Data set on crystals of space group C2/m that contain silicon, with volume per atom, density and density of states near the Fermi level

PBE calculations in VASP gave the volume per atom, density and density of states near the Fermi level listed here for 10 crystals of space group C2/m that contain silicon.

| crystal | volume per atom (Å³) | density (g/cm³) | DOS within 0.2 eV of the Fermi level (states/eV per atom) |
|---|---|---|---|
| ZrWSi4 | 15.2 | 7.04 | 0.31 |
| NbReSi4 | 13.9 | 7.81 | 0.19 |
| LaHfFe4Si4 | 14.8 | 7.33 | 0.76 |
| Si2C | 13.4 | 2.82 | 0.19 |
| Zn2Si2Te3S3 | 22.8 | 4.85 | 0.28 |
| NbV2Si6 | 13.5 | 4.95 | 0.39 |
| Ta2NbSi6 | 14.8 | 7.78 | 0.29 |
| Si2Pb | 26.5 | 5.49 | 0.10 |
| LaTaFe4Si4 | 14.4 | 7.54 | 0.84 |
| LaZrFe4Si4 | 14.9 | 6.30 | 0.79 |

No clear relation between density of states near the Fermi level and volume per atom was found in this table. The largest volume per atom was found for Si2Pb, at 26.5 Å³. The smallest volume per atom was that of Si2C, at 13.4 Å³.

Volumes from PBE are usually slightly larger than measured ones, which makes the densities slightly too low.